For 16 films that contain antimony, the surface energy and electron affinity given here were calculated with r2SCAN, using VASP 6.6.1.

| crystal | crystal structure | film | surface energy (J/m²) | electron affinity (eV) |
|---|---|---|---|---|
| CdSb(001) | Pbca | 8.5 Å | 0.322 | 3.69 |
| In4CdSb4S(11-20) | R3m | 4.5 Å | 0.335 | 3.64 |
| NaSbO2(110) | C2/c | 9.2 Å | 0.356 | 1.99 |
| InSb(110) | zinc blende | 9.2 Å | 0.438 | 3.80 |
| In5Sb2P3(100) | Imm2 | 4.3 Å | 0.455 | 3.58 |
| GaIn2Sb2As(11-20) | P3m1 | 8.8 Å | 0.463 | 3.88 |
| AlInSbP(11-20) | P3m1 | 4.2 Å | 0.495 | 3.63 |
| In3SbAs2(100) | I-4m2 | 8.8 Å | 0.498 | 3.98 |
| Al3Ga2Sb5(11-20) | R3m | 4.3 Å | 0.504 | 3.67 |
| In6SbAs2P3(10-10) | P31m | 19.5 Å | 0.519 | 4.16 |
| AlSb(11-20) | wurtzite | 13.0 Å | 0.590 | 3.81 |
| Ga3In2SbAs4(11-20) | R3m | 6.3 Å | 0.603 | 4.54 |
| Ga3Sb2As(100) | I-4m2 | 6.3 Å | 0.618 | 4.61 |
| LiSbO3(11-20) | R-3 | 7.8 Å | 1.479 | 4.95 |
| ScNiSb(110) | half-Heusler | 8.5 Å | 1.508 | 3.69 |
| MgSb2O6(100) | P4_2/mnm | 7.1 Å | 1.510 | 6.23 |

The electron affinity and the surface energy tend to increase together: where the electron affinity is larger, the surface energy is mostly higher too. One departure from this pattern concerns In6SbAs2P3(10-10) and ScNiSb(110). The electron affinity of In6SbAs2P3(10-10) is larger (4.16 eV against 3.69 eV), while its surface energy is lower (0.519 J/m² against 1.508 J/m²). Among the crystals listed, MgSb2O6(100) has the highest surface energy, at 1.510 J/m², and CdSb(001) the lowest, at 0.322 J/m². Separating the 3 crystals that contain oxygen from the others gives mean surface energy values of 1.115 J/m² and 0.565 J/m² respectively.